For each of 7 crystals of four elements, the formation energy, birefringence and minimum direct gap were calculated with LDA, using Quantum ESPRESSO, and are entered in the table.

| crystal | formation energy (eV/atom) | birefringence, extraordinary less ordinary index | minimum direct gap (eV) |
|---|---|---|---|
| BaLiTeF (P4/nmm) | −2.4380 | −0.16 | 2.481 |
| Mg2SiGeO6 (R3) | −2.8309 | −0.07 | 5.101 |
| Be3CdSe3S (R3m) | −0.7368 | −0.01 | 2.477 |
| Sr2ZrTiO6 (Fm-3m) | −3.6019 | 0.00 | 2.458 |
| BaSrTi2O6 (Fm-3m) | −3.5412 | 0.00 | 1.817 |
| K2TaNbO6 (Fm-3m) | −2.9903 | 0.00 | 1.805 |
| Al3GaIn2N6 (P3m1) | −0.7615 | 0.07 | 2.170 |

Al3GaIn2N6 has the highest birefringence, at 0.07. BaLiTeF has the lowest, at -0.16. On the whole, crystals with a larger minimum direct gap have a lower birefringence, though not without exception. The trend fails for Al3GaIn2N6 and K2TaNbO6. Although the minimum direct gap of Al3GaIn2N6 is larger (2.170 eV, against 1.805 eV), its birefringence is higher, at 0.07 against 0.00. BaLiTeF and Be3CdSe3S have nearly the same minimum direct gap (2.481 eV and 2.477 eV) but clearly different birefringences (-0.16 and -0.01).